We calculated lattice parameter c, lattice parameter b and maximum zone-centre phonon frequency without LO shift for 6 crystals of space group Fmmm that contain tin with PET-MAD-S 1.6, using UPET. The table gives the results.

| crystal | c (Å) | b (Å) | max. phonon at Γ, no LO shift (cm⁻¹) |
|---|---|---|---|
| AlCuSn | 9.06 | 8.92 | 233.43 |
| ZrTi2Zn2Sn2 | 9.71 | 9.55 | 297.26 |
| ZnCuSn | 9.83 | 8.78 | 226.89 |
| ZrTi2Cd2Sn2 | 10.11 | 9.96 | 270.76 |
| SiSn | 11.10 | 9.97 | 438.16 |
| ZrTi2Sn2Pb2 | 11.14 | 9.83 | 280.52 |

The maximum zone-centre phonon frequency without LO shift and the lattice parameter b largely follow each other: a higher maximum zone-centre phonon frequency without LO shift usually comes with a larger lattice parameter b. An exception: the maximum zone-centre phonon frequency without LO shift of ZrTi2Zn2Sn2 is higher than that of ZrTi2Cd2Sn2 (297.26 cm⁻¹ against 270.76 cm⁻¹), whereas its lattice parameter b is smaller (9.55 Å against 9.96 Å). SiSn has the highest maximum zone-centre phonon frequency without LO shift in the table, 438.16 cm⁻¹. The lowest maximum zone-centre phonon frequency without LO shift, 226.89 cm⁻¹, belongs to ZnCuSn.